The table below lists the substitution energy and change in volume per atom of 14 selenium-doped crystals, as calculated with SevenNet-l3i5+D3(BJ) in SevenNet 0.13.0.

| crystal | crystal structure | defect | substitution energy (eV) | change in volume (%) |
|---|---|---|---|---|
| Li3Bi | P6_3/mmc | Se-doped, cell of 24 atoms | -1.36 | -1.82 |
| NaAgBr2 | R-3m | Se-doped, cell of 28 atoms | 1.76 | -0.77 |
| Sb2Te2S | R3m | Se-doped, cell of 35 atoms | 0.06 | 0.69 |
| Bi4Te3S3 | R3m | Se-doped, cell of 30 atoms | 0.20 | 0.69 |
| Sb4AsPS4 | Cm | Se-doped, cell of 30 atoms | 0.22 | 0.71 |
| ZrSnS4 | P-3m1 | Se-doped, cell of 36 atoms | 0.29 | 0.73 |
| GeS2 | P4_2/nmc | Se-doped, cell of 24 atoms | 2.41 | 0.92 |
| Cu3PS4 | Pmn2_1 | Se-doped, cell of 32 atoms | 0.58 | 1.11 |
| GaN | zinc blende | Se-doped, cell of 32 atoms | 2.21 | 4.55 |
| Ga4InN5 | I-4 | Se-doped, cell of 30 atoms | 1.42 | 4.75 |
| Ca3GeO | Pm-3m | Se-doped, cell of 40 atoms | 5.11 | 5.24 |
| Si3Ge3N8 | R3 | Se-doped, cell of 28 atoms | 4.02 | 7.28 |
| SrSiO3 | P-1 | Se-doped, cell of 30 atoms | 4.87 | 7.92 |
| GaAl3N4 | Pm-3m | Se-doped, cell of 32 atoms | 5.99 | 8.04 |

The substitution energy ranged from -1.36 eV for Se-doped Li3Bi to 5.99 eV for Se-doped GaAl3N4. The table showed a tendency for the substitution energy to be higher in crystals where the change in volume per atom was larger. One exception was Se-doped Sb4AsPS4, whose change in volume per atom of 0.71 % was larger than the -0.77 % of Se-doped NaAgBr2, while its substitution energy, 0.22 eV, was lower than that of Se-doped NaAgBr2, 1.76 eV. Averaged over the 6 crystals that contain sulfur, the substitution energy was 0.63 eV, and over the remaining ones 3.00 eV. Defect energies were computed for neutral defects, with atoms exchanged against the pure elements.